Calculated maximum shift of a host atom and outward shift of the neighbours for 7 manganese vacancies. Method PBEsol, program VASP.

```
crystal,crystal structure,defect,max. shift of a host atom (Å),mean outward shift of neighbours (Å)
MnIn2O4,spinel,"Mn vacancy, cell of 27 atoms",0.26,0.20
LiMnO2,Fddd,"Mn vacancy, cell of 31 atoms",0.43,0.14
MnNiO3,R-3,"Mn vacancy, cell of 39 atoms",0.23,0.14
Mn2Cu2SbAs,P4mm,"Mn vacancy (next to 1 As, 4 Cu and 4 Sb), cell of 23 atoms",0.07,-0.02
LiMnAs,P4/nmm,"Mn vacancy, cell of 23 atoms",0.12,-0.03
TaMnB4,R3m,"Mn vacancy, +1% biaxial strain in the (0001) plane, cell of 23 atoms",0.07,-0.03
MnPd,CsCl type,"Mn vacancy, cell of 31 atoms",0.08,-0.08
```

Crystals with a larger outward shift of the neighbours mostly have a larger maximum shift of a host atom as well. The Mn vacancy in Mn2Cu2SbAs vs the Mn vacancy in LiMnAs: the outward shift of the neighbours of the Mn vacancy in Mn2Cu2SbAs is larger (-0.02 Å vs -0.03 Å), its maximum shift of a host atom smaller (0.07 Å vs 0.12 Å). Contrary to the trend. The 3 crystals that contain oxygen average 0.31 Å in maximum shift of a host atom. The others average 0.09 Å.